## Worked example on crystals that contain barium: formation energy, density and volume per atom

We calculated the formation energy, density and volume per atom for 14 crystals that contain barium with PBEsol in GPAW 26.7.0. The results are given in the table. Only the mean atomic mass was independent of the calculations, being fixed by the formula of each crystal.

| crystal | structure | formation energy (eV/atom) | mean atomic mass (u) | density (g/cm³) | volume per atom (Å³) |
|---|---|---|---|---|---|
| BaAu2Sn2 | P4/nmm | -0.65 | 154 | 10.0 | 25.598 |
| BaAu2Se2 | I4/mmm | -0.67 | 138 | 9.7 | 23.653 |
| BaPtBi | P2_13 | -0.68 | 180 | 9.5 | 31.468 |
| BaTi2PbO6 | Imm2 | -2.77 | 54 | 7.1 | 12.597 |
| Ba2CuWSe6 | I4/m | -0.84 | 100 | 6.6 | 25.035 |
| BaWO4 | I4_1/a | -2.68 | 64 | 6.4 | 16.539 |
| Ba4ZrTi2SnO12 | Pmm2 | -3.02 | 52 | 6.4 | 13.622 |
| BaCdSn2 | Amm2 | -0.29 | 122 | 6.2 | 32.857 |
| BaMg2PbSb | Pmm2 | -0.54 | 103 | 5.8 | 29.473 |
| BaSr2Ti3O9 | P-3m1 | -3.21 | 40 | 5.5 | 12.117 |
| BaCa2Bi2 | P-3m1 | -0.94 | 127 | 5.3 | 39.493 |
| BaTiSO2 | P4/mmm | -2.45 | 50 | 5.2 | 15.885 |
| BaSnS2 | R-3m | -1.24 | 80 | 4.7 | 28.017 |
| Ba3P2S8 | P-3m1 | -1.31 | 56 | 3.8 | 24.772 |

Crystals with a higher formation energy mostly had a larger volume per atom as well, though the tendency was not strict. This did not hold for BaAu2Sn2 and BaCa2Bi2. Although the formation energy was higher for BaAu2Sn2 (-0.65 eV/atom) than for BaCa2Bi2 (-0.94 eV/atom), the volume per atom of BaAu2Sn2 (25.598 Å³) was smaller than that of BaCa2Bi2 (39.493 Å³).